The table below lists 10 crystals of space group I4/mmm with their mean nearest-neighbour distance and Young's modulus, all of them calculated with PET-OMat-S in UPET.

```
crystal   mean nearest-neighbour distance (Å)  Young's modulus (GPa)
TaBe12                                 2.1624                 316.35
Hf4CN3                                 2.2681                 388.99
Zr2Pd                                  2.9106                 111.25
Ti5C2N3                                2.1265                 436.67
AlGa2Fe9                               2.4849                 112.29
Mn2Ni                                  2.4850                 147.61
ZrHf3N4                                2.2603                 342.71
Mn2Al                                  2.4128                 322.09
Nb5W3C8                                2.2156                 403.88
Al3Co4                                 2.4538                 186.36
```

Of all the crystals here, the mean nearest-neighbour distance is largest for Zr2Pd (2.9106 Å) and smallest for Ti5C2N3 (2.1265 Å). On the whole, the higher the Young's modulus, the smaller the mean nearest-neighbour distance, as a rule rather than without fail. Compare Hf4CN3 with TaBe12. The Young's modulus is higher for Hf4CN3 (388.99 GPa against 316.35 GPa), but the mean nearest-neighbour distance of Hf4CN3 is larger (2.2681 Å against 2.1624 Å).